# Survey of band gap and mean nearest-neighbour distance across sheets that contain tin

Below are 20 sheets that contain tin. For each, the band gap and mean nearest-neighbour distance were calculated with r2SCAN, using the unnamed code.

| crystal | band gap (eV) | mean nearest-neighbour distance (Å) |
|---|---|---|
| Ta2Sn4TeSeS10 | 0.00 | 2.50 |
| ZrHfSn2Se8 | 0.00 | 2.69 |
| TaSnSe4 | 0.00 | 2.62 |
| TiSnSe4 | 0.00 | 2.60 |
| W2MoSn2S10 | 0.00 | 2.44 |
| TaSn2TeS5 | 0.00 | 2.51 |
| HfSnSe4 | 0.00 | 2.69 |
| ZrSnTe4 | 0.00 | 2.92 |
| SiSnSe3S | 0.61 | 2.46 |
| Si3SnSe4S4 | 0.63 | 2.41 |
| Sn2BiPCl2 | 0.66 | 2.45 |
| Sn2SbPCl2 | 1.10 | 2.44 |
| PtSn2Se3S3 | 1.28 | 2.52 |
| Sn2AsPCl2 | 1.93 | 2.41 |
| ZnSn2O3 | 2.43 | 2.10 |
| ZnGeSn2O4 | 2.83 | 2.00 |
| MgGeSn2O4 | 2.83 | 2.02 |
| MgGe4SnO6 | 2.88 | 2.01 |
| MgGe3Sn2O6 | 3.00 | 2.05 |
| MgSn5O6 | 3.02 | 2.11 |

- On average, the band gap is 2.83 eV for the 6 crystals that contain oxygen, and 0.44 eV for the rest.
- Crystals with a larger band gap tend to have a smaller mean nearest-neighbour distance. The rule is not strict.
- PtSn2Se3S3 is an exception. Its band gap is larger than that of W2MoSn2S10 (1.28 eV against 0.00 eV). Yet its mean nearest-neighbour distance, 2.52 Å, is larger than that of W2MoSn2S10, 2.44 Å.
- MgSn5O6 is a further exception. Its band gap is larger than that of ZnGeSn2O4, 3.02 eV against 2.83 eV. Yet its mean nearest-neighbour distance is larger, 2.11 Å against 2.00 Å.